**Table of density of states near the Fermi level and maximum atomic spin moment for films with (110) faces that contain nickel**

This table holds density of states near the Fermi level and maximum atomic spin moment for 8 films with (110) faces that contain nickel. The values come from PBEsol calculations in SIESTA 5.4.2.

```
crystal,crystal structure,film,DOS within 0.2 eV of the Fermi level (states/eV per atom),max. spin moment of an atom (μB)
Ni(110),fcc,3.7 Å,2.0,0.8
Ni2Pt(110),I4/mmm,5.6 Å,1.7,0.8
CoNi2Cu2(110),I4/mmm,5.2 Å,1.5,1.8
FeNi5(110),Pmmm,6.0 Å,1.4,2.9
FeNiPt2(110),Pmmm,4.3 Å,1.2,3.3
MnFeNi(110),I4mm,3.4 Å,1.1,3.8
Mn2FeNi(110),P4mm,3.5 Å,0.9,3.7
MnNi2Sn(110),Heusler,4.2 Å,0.8,3.8
```

The maximum atomic spin moment averages 3.8 μB over the 3 crystals that contain manganese and 1.9 μB over all others. Crystals with a higher density of states near the Fermi level mostly have a smaller maximum atomic spin moment. One exception: MnFeNi(110) has a higher density of states near the Fermi level than Mn2FeNi(110) (1.1 states/eV per atom against 0.9 states/eV per atom), while its maximum atomic spin moment is larger (3.8 μB against 3.7 μB).